For this exercise we calculated the distance to the site's neighbours and change in volume per atom of 8 potassium-doped crystals with PBE, using GPAW 26.7.0, and collected the results in the table.

| crystal | crystal structure | defect | mean distance to neighbours (Å) | change in volume (%) |
|---|---|---|---|---|
| CsPb2Br5 | I4/mcm | K-doped, cell of 32 atoms | 3.7559 | -1.886 |
| Cs2TeCl6 | Fm-3m | K-doped, cell of 36 atoms | 3.7314 | -1.587 |
| BaSi2 | CdI2 type | K-doped, cell of 27 atoms | 3.3342 | 0.267 |
| Ca2Ge | I4/mmm | K-doped, +1.5% biaxial strain in the (001) plane, cell of 24 atoms | 3.2671 | 0.586 |
| RbCdF3 | cubic perovskite | K-doped, cell of 40 atoms | 3.1478 | -0.291 |
| CsHF2 | I4/mcm | K-doped, cell of 32 atoms | 2.9445 | -3.290 |
| SrTiO3 | cubic perovskite | K-doped, cell of 35 atoms | 2.8409 | 0.202 |
| RbF | rock salt | K-doped, cell of 32 atoms | 2.7919 | -0.933 |

No crystal in the table exceeds K-doped CsPb2Br5 in distance to the site's neighbours (3.7559 Å), and none falls below K-doped RbF (2.7919 Å). We looked for a link between the distance to the site's neighbours and the change in volume per atom in this table and found none that is clear. Split the table into the 3 crystals that contain fluorine and the rest. The mean distance to the site's neighbours is 2.9614 Å in the first group and 3.3859 Å in the second.